Crystals that contain hydrogen: mean nearest-neighbour distance and Debye temperature

For 13 crystals that contain hydrogen, the mean nearest-neighbour distance and Debye temperature were calculated at the PBEsol level in VASP. The results are tabulated below.

| crystal | mean nearest-neighbour distance (Å) | elastic Debye temperature (K) |
|---|---|---|
| Rb2PtH4 (I4/mmm) | 2.0217 | 156.03 |
| KHBr2 (I4/mcm) | 2.1302 | 168.76 |
| Pb2HN (R-3m) | 2.5427 | 211.41 |
| Ag2H (CdI2 type) | 2.1164 | 217.97 |
| SrHBr (P4/nmm) | 2.7144 | 271.80 |
| Li2HI (P4/mmm) | 2.6570 | 283.03 |
| BaHF (half-Heusler) | 2.6871 | 283.33 |
| KPH2SeO3 (Cm) | 1.5359 | 305.79 |
| SrScGeH (P-6m2) | 2.4350 | 327.49 |
| K2CaH4 (I4/mmm) | 2.3399 | 383.17 |
| Na4H3Cl (Pm-3m) | 2.5807 | 424.26 |
| LuTiH4 (P4/mmm) | 1.9660 | 461.35 |
| NiH (rock salt) | 1.8351 | 568.99 |

Across these crystals, the Debye temperature gave no useful indication of the mean nearest-neighbour distance.